10 crystals of three elements, each with its maximum atomic spin moment and degree of spin polarisation near the Fermi level. The numbers come from my revTPSS calculations in VASP. The structures were relaxed beforehand with PBE.

| crystal | structure | max. spin moment of an atom (μB) | degree of spin polarisation (%) |
|---|---|---|---|
| TiCo4W | F-43m | 0.505 | 21 |
| Mn2ZnCd | P4/mmm | 3.346 | 53 |
| CoNiSi | P3m1 | 0.559 | 10 |
| Co3AgW2 | R-3m | 1.601 | 21 |
| NiCu3Pt2 | P-3m1 | 0.790 | 48 |
| CoNi3N | R3m | 0.911 | 27 |
| NiCu3Ir2 | P-3m1 | 0.699 | 16 |
| TiFeO3 | Cmcm | 3.629 | 99 |
| Fe2Ni5Ir | I4/mmm | 2.967 | 37 |
| Co2NiAg | P4mm | 1.770 | 65 |

Crystals with a higher degree of spin polarisation near the Fermi level mostly have a larger maximum atomic spin moment too. Compare NiCu3Pt2 and Co3AgW2. The degree of spin polarisation near the Fermi level of NiCu3Pt2 is higher (48 % against 21 %), but its maximum atomic spin moment, 0.790 μB, is smaller than that of Co3AgW2, 1.601 μB.